The table gives Young's modulus, volume per atom and elastic constant C44 for 16 crystals of space group P-43m, calculated with PET-OMat-S in UPET 0.3.1.

| crystal | Young's modulus (GPa) | volume per atom (Å³) | C44 (GPa) |
|---|---|---|---|
| GaIn3Bi4 | 34.19 | 38.8 | 17.91 |
| Zn4TeSe3 | 66.25 | 25.1 | 35.02 |
| Mg4MoN4 | 195.52 | 12.8 | 73.83 |
| Be4SeS3 | 150.76 | 15.2 | 76.94 |
| GaIn3N4 | 168.55 | 14.9 | 92.42 |
| Mn4SnN4 | 62.23 | 13.2 | 10.43 |
| SiGe4Sn3 | 75.82 | 27.8 | 38.64 |
| NaAg3Cl4 | 9.94 | 28.3 | 5.38 |
| AlIn3N4 | 178.89 | 14.5 | 97.15 |
| Mg4VN4 | 189.02 | 12.4 | 70.28 |
| GaIn3P4 | 85.43 | 25.0 | 44.25 |
| GaIn3Sb4 | 47.41 | 34.9 | 25.10 |
| Mn3ZnTe4 | 36.57 | 31.6 | 18.81 |
| Mg4OsN4 | 168.52 | 12.7 | 60.22 |
| Ge5C3 | 215.66 | 14.7 | 106.79 |
| GaIn3As4 | 68.65 | 28.1 | 35.24 |

At the ends of the Young's modulus range stand NaAg3Cl4, with 9.94 GPa, and Ge5C3, with 215.66 GPa. Where the Young's modulus is higher, the elastic constant C44 is mostly higher too.

An exception is Mg4MoN4. Its Young's modulus, 195.52 GPa, is higher than that of GaIn3N4, 168.55 GPa, but its elastic constant C44, 73.83 GPa, is lower than the 92.42 GPa of GaIn3N4. Averaged over the 3 crystals that contain magnesium, the Young's modulus is 184.35 GPa, against 92.33 GPa for the rest.